# Crystals of space group C2/m that contain nickel: density and volume per atom

For 9 crystals of space group C2/m that contain nickel, the density and volume per atom were calculated in UPET at the PET-OMAD-S level and are listed in the table. The column for mean atomic mass is taken from the formula of each crystal rather than calculated.

```
crystal,density (g/cm³),mean atomic mass (u),volume per atom (Å³)
Ni3Sn4,8.85,93,17.4
Al3Ni2Cu3,6.61,49,12.2
Ni3Se4,7.31,70,16.0
NiCu5,9.38,63,11.1
Ni3Sn2Bi2,10.44,119,18.9
Ba2Ni5Ge4,6.98,78,18.6
AlNi,5.95,43,12.0
Zr2ZnAl2Ni,6.07,60,16.4
BaNi2As2,6.92,81,19.4
```

Crystals with a higher mean atomic mass mostly have a larger volume per atom as well. NiCu5 and Al3Ni2Cu3 break the pattern. NiCu5 has the higher mean atomic mass, 63 u to 49 u, but its volume per atom is smaller, 11.1 Å³ to 12.2 Å³. Crystals that contain aluminium (3 of them) average 13.5 Å³ in volume per atom, compared with 16.9 Å³ for the remaining entries.